Point defects in crystals that contain tungsten compared by maximum gap near the Fermi level and change in volume per atom

For 8 point defects in crystals that contain tungsten, the maximum gap near the Fermi level and change in volume per atom were computed with r2SCAN, using the unnamed plane-wave code. The results are given in the table.

```
crystal   crystal structure                      defect  max. gap near the Fermi level (eV)  change in volume (%)
BaWO4                I4_1/a   S-doped, cell of 24 atoms                                3.86                   4.7
ZnWO4                  P2/c  Ag-doped, cell of 24 atoms                                1.86                   3.7
BaCaW2O8                I-4  Sr-doped, cell of 48 atoms                                4.83                   1.4
GaCuW2O8                 P2                     3.12% N                                0.70                   0.1
WSnO5                    Cm  Hf-doped, cell of 42 atoms                                2.49                  −0.2
CaWO4                I4_1/a  Ta-doped, cell of 24 atoms                                4.29                  −0.3
WO3                  P6/mmm  Te-doped, cell of 24 atoms                                1.03                  −0.8
WPb2O5                 C2/m  Ta-doped, cell of 32 atoms                                3.27                  −2.9
```

The change in volume per atom is largest for S-doped BaWO4 (4.7 %) and smallest for Ta-doped WPb2O5 (−2.9 %). Sorting the table by maximum gap near the Fermi level does not bring the change in volume per atom into any recognizable order.